# Minimum optical phonon frequency, bulk modulus, volume per atom and density of crystals that contain iron

The table lists minimum optical phonon frequency, bulk modulus, volume per atom and density for 15 crystals that contain iron, calculated with MEAM in LAMMPS.

| crystal | min. optical phonon at Γ (cm⁻¹) | bulk modulus (GPa) | volume per atom (Å³) | density (g/cm³) |
|---|---|---|---|---|
| Mn2Fe2Ni (Fmm2) | 58 | 158 | 11.868 | 7.843 |
| MnFe3 (P2/m) | 113 | 160 | 11.856 | 7.790 |
| Mn3Fe9Co4 (Pmmm) | 81 | 186 | 11.731 | 7.990 |
| MnFe5Co (Cm) | 135 | 175 | 11.721 | 7.956 |
| Fe7Ni2 (P-31m) | 97 | 174 | 11.668 | 8.037 |
| MnFe4Co3 (Pm) | 64 | 173 | 11.593 | 8.149 |
| Fe2CoNi (I-4m2) | 204 | 197 | 11.480 | 8.293 |
| Fe2Co2Ni (C2/m) | 118 | 227 | 11.452 | 8.359 |
| Fe2CoNi (P2/m) | 67 | 196 | 11.431 | 8.328 |
| MnFe2Ni5 (C222) | 127 | 174 | 11.413 | 8.368 |
| MnFe2Co8Ni (Cmm2) | 137 | 198 | 11.280 | 8.548 |
| MnFeNi6 (Cmmm) | 141 | 181 | 11.269 | 8.527 |
| MnFeCoNi5 (Pmm2) | 141 | 186 | 11.268 | 8.532 |
| MnFeCo3Ni3 (P4mm) | 141 | 190 | 11.227 | 8.572 |
| FeNi3 (Cu3Au type) | 208 | 184 | 11.221 | 8.580 |

Of all entries, FeNi3 has the highest minimum optical phonon frequency, 208 cm⁻¹, and Mn2Fe2Ni the lowest, 58 cm⁻¹. Volume per atom and minimum optical phonon frequency tend to move in opposite directions in this table.

MnFe5Co and Fe2CoNi (P2/m) deviate from this tendency. MnFe5Co has the larger volume per atom of the two (11.721 Å³ against 11.431 Å³), yet its minimum optical phonon frequency is higher than that of Fe2CoNi (P2/m) (135 cm⁻¹ against 67 cm⁻¹). A close match in volume per atom between MnFeCo3Ni3 and FeNi3 (11.227 Å³, 11.221 Å³) is accompanied by a clear difference in minimum optical phonon frequency (141 cm⁻¹, 208 cm⁻¹).